Calculated lattice thermal conductivity at 300 K, shear modulus, maximum zone-centre phonon frequency without LO shift and density of crystals that contain gallium

Below are 6 crystals that contain gallium. For each one, VASP calculations at the PBEsol level give the lattice thermal conductivity at 300 K, shear modulus, maximum zone-centre phonon frequency without LO shift and density shown.

```json
[
  {"crystal": "GaAgTe2 (I-42d)", "lattice thermal conductivity at 300 K (W/(m K))": 3, "shear modulus (GPa)": 18, "max. phonon at Γ, no LO shift (cm⁻¹)": 199.8, "density (g/cm³)": 6.0},
  {"crystal": "Ga2InAsP2 (I-4m2)", "lattice thermal conductivity at 300 K (W/(m K))": 31, "shear modulus (GPa)": 42, "max. phonon at Γ, no LO shift (cm⁻¹)": 346.8, "density (g/cm³)": 4.8},
  {"crystal": "Ga5As4P (Imm2)", "lattice thermal conductivity at 300 K (W/(m K))": 28, "shear modulus (GPa)": 45, "max. phonon at Γ, no LO shift (cm⁻¹)": 353.0, "density (g/cm³)": 5.1},
  {"crystal": "Ga2CdS4 (I-4)", "lattice thermal conductivity at 300 K (W/(m K))": 7, "shear modulus (GPa)": 23, "max. phonon at Γ, no LO shift (cm⁻¹)": 359.4, "density (g/cm³)": 4.1},
  {"crystal": "GaIn3Cd2O8 (R-3m)", "lattice thermal conductivity at 300 K (W/(m K))": 12, "shear modulus (GPa)": 48, "max. phonon at Γ, no LO shift (cm⁻¹)": 603.4, "density (g/cm³)": 6.8},
  {"crystal": "ScAl2GaN4 (I-4)", "lattice thermal conductivity at 300 K (W/(m K))": 47, "shear modulus (GPa)": 78, "max. phonon at Γ, no LO shift (cm⁻¹)": 677.6, "density (g/cm³)": 4.0}
]
```

As the shear modulus rises, the maximum zone-centre phonon frequency without LO shift tends to rise too. Ga2InAsP2 does not fit this tendency: its shear modulus is higher than that of Ga2CdS4 (42 GPa against 23 GPa), yet its maximum zone-centre phonon frequency without LO shift is lower, 346.8 cm⁻¹ against 359.4 cm⁻¹. ScAl2GaN4 has the highest shear modulus in the table, 78 GPa, and GaAgTe2 has the lowest, 18 GPa.